### Table of band gap, density of states near the Fermi level, surface energy and work function for films that contain gallium

The table below lists the band gap, density of states near the Fermi level, surface energy and work function of 11 films that contain gallium, all of which I calculated with PBE in SIESTA.

```
crystal,crystal structure,film,band gap (eV),DOS within 0.2 eV of the Fermi level (states/eV per atom),surface energy (J/m²),work function (eV)
CaGa3Si(100),I4mm,4.5 Å,0.0,0.6,0.63,4.0
YTaGa6(100),I4mm,10.0 Å,0.0,0.4,1.05,3.8
GaAg2(10-10),P-62m,20.3 Å,0.0,0.3,0.86,4.3
Al2Ga(001),Immm,4.3 Å,0.0,0.4,0.95,4.1
GaSe(11-20),NiAs type,13.4 Å,0.0,0.2,0.29,4.8
LiGa2Ru(110),Heusler,4.3 Å,0.0,0.6,1.01,3.5
GaCoAgO3(100),Pmn2_1,8.0 Å,0.0,0.4,0.52,4.8
Al3Ga(010),C2/m,5.8 Å,0.0,0.4,0.83,4.0
GaMoSi(0001),P3_212,11.0 Å,0.0,0.7,2.02,3.9
CaGa2(11-20),P6/mmm,8.6 Å,0.0,0.8,1.00,3.6
BaGaCu2(11-20),R-3m,4.3 Å,0.0,0.9,0.88,2.5
```

The highest surface energy in the table belongs to GaMoSi(0001) (2.02 J/m²), the lowest to GaSe(11-20) (0.29 J/m²). On the whole, the work function is smaller where the surface energy is higher. The work function of GaMoSi(0001) is larger than that of BaGaCu2(11-20) (3.9 eV against 2.5 eV), even though GaMoSi(0001) has the higher surface energy (2.02 J/m² against 0.88 J/m²).